**A table of transverse speed of sound, estimated Vickers hardness and formation energy for crystals that contain tin**

For 11 crystals that contain tin we calculated the transverse speed of sound, estimated Vickers hardness and formation energy with PET-MAD-S 1.6, using UPET, and the results are collected in the table below.

```
crystal,structure,transverse speed of sound (km/s),estimated Vickers hardness (GPa),formation energy (eV/atom)
Ge9Sn,Imm2,2.534,5.1,0.02
SiGe4Sn,P3m1,2.610,5.1,0.06
SiGe3Sn2,Cmc2_1,2.688,5.6,0.04
Si4Ge5Sn3,P3m1,2.767,5.4,0.11
Si2Ge3Sn,Cc,2.949,6.1,0.04
SiSn2N4,P2_1/m,2.993,7.1,-0.21
Si4SnC,Imm2,3.984,8.8,0.34
Si11Sn,P3m1,4.227,7.5,0.08
Ge5SnN8,F-43m,4.574,21.3,-0.02
SiSnC2,P3m1,4.750,18.4,0.37
Si4SnC5,I-4,6.112,24.0,-0.08
```

SiSnC2 stands out with the highest formation energy, 0.37 eV/atom, whereas the lowest value, -0.21 eV/atom, is found for SiSn2N4. Within this table, the estimated Vickers hardness and the formation energy show no clear relation to each other. The mean formation energy is 0.21 eV/atom among the 3 crystals that contain carbon and 0.02 eV/atom among those that do not.